The table below lists 6 point defects in crystals that contain antimony with their outward shift of the neighbours and maximum gap near the Fermi level, all of them calculated with PBEsol in the unnamed code.

| crystal | crystal structure | defect | mean outward shift of neighbours (Å) | max. gap near the Fermi level (eV) |
|---|---|---|---|---|
| Bi2Sb2Te5Se | – | Se-on-Bi antisite (next to 1 Se and 5 Te), sheet, cell of 20 atoms | 0.1 | 0.3 |
| SnSb2Te4 | – | Sn vacancy, sheet, cell of 27 atoms | −0.2 | 0.5 |
| Al3Ga4Sb7 | Cm | Sb-on-Ga antisite (site 4 of 4), cell of 42 atoms | 0.3 | 0.3 |
| Sb4Te3S3 | – | Sb vacancy (next to 5 S and 1 Te), sheet, cell of 19 atoms | 0.2 | 0.8 |
| Ti2InPt2Sb | I-42d | In-on-Ti antisite, cell of 24 atoms | 0.1 | 0.6 |
| Bi5SbTe8Se | – | Bi-on-Te antisite (site 2 of 8), sheet, cell of 30 atoms | −0.1 | 0.7 |

If you try to line up the outward shifts of the neighbours against the maximum gaps near the Fermi level, no clear pattern comes out for these crystals. The Sb-on-Ga antisite in Al3Ga4Sb7 comes out with the largest outward shift of the neighbours in the table, 0.3 Å, while the Sn vacancy in SnSb2Te4 has the smallest, −0.2 Å.